The table below lists the substitution energy and maximum gap near the Fermi level of 12 point defects in crystals that contain antimony, all of which were calculated with PBEsol in GPAW 26.7.0.

```
crystal       crystal structure                             defect  substitution energy (eV)  max. gap near the Fermi level (eV)
Al2SbAs                   P-4m2         Ge-doped, cell of 32 atoms                     1.398                                0.62
Bi2Sb2Te3Se3                  –  Cl-doped, sheet, cell of 20 atoms                    -0.500                                0.29
LuNiSb             half-Heusler         Hf-doped, cell of 24 atoms                     0.701                                0.32
Al4SbAs3                  P-43m          P-doped, cell of 32 atoms                    -1.107                                0.88
AlGaSbAs                    R3m         Zn-doped, cell of 28 atoms                     0.506                                0.43
AlB2Sb2As                  P3m1         Sn-doped, cell of 24 atoms                     0.399                                0.26
Ca3SbN                    Pm-3m         Se-doped, cell of 35 atoms                    -0.168                                0.50
Al4GaSb5                   Imm2         Hg-doped, cell of 30 atoms                     0.801                                0.79
AlSb                zinc blende         Ga-doped, cell of 32 atoms                     0.003                                1.00
Al4BSbAs4                    Cm         Ge-doped, cell of 30 atoms                     1.077                                0.36
InAlSb2                     R3m         Ge-doped, cell of 28 atoms                     0.767                                0.42
Sc2Sb2Te5Se                  Cm         Sn-doped, cell of 30 atoms                     2.703                                0.26
```

Sorting the crystals by substitution energy does not bring their maximum gap near the Fermi level into any recognizable order.

The defects carry no charge, and their energies assume that atoms are exchanged with the pure elements.